This section reports the minimum direct gaps of 8 crystals of space group C2/m. The values were calculated with GPAW, using LDA. All structures were relaxed beforehand with PBEsol, and these geometries were kept for the present calculations. Mean atomic masses were derived from the formulas and are not outputs of the calculations.

```
crystal,mean atomic mass (u),minimum direct gap (eV)
LaAgW2O8,61.9,2.832
HfTiO4,48.4,2.837
Si3SnO8,27.6,3.320
CdPb5Te6,159.5,0.828
In4GeO8,50.8,1.264
Al2O3,20.4,4.856
Lu2Si2O7,47.1,4.538
GaInO3,46.5,1.646
```

An inverse relation between minimum direct gap and mean atomic mass is observed: a larger minimum direct gap mostly goes with a lower mean atomic mass. Compare HfTiO4 and GaInO3: the minimum direct gap is larger for HfTiO4 (2.837 eV against 1.646 eV), whereas the mean atomic mass of HfTiO4 is higher (48.4 u against 46.5 u). This does not follow the tendency. Of the crystals listed, Al2O3 has the largest minimum direct gap, 4.856 eV, and CdPb5Te6 has the smallest minimum direct gap, 0.828 eV.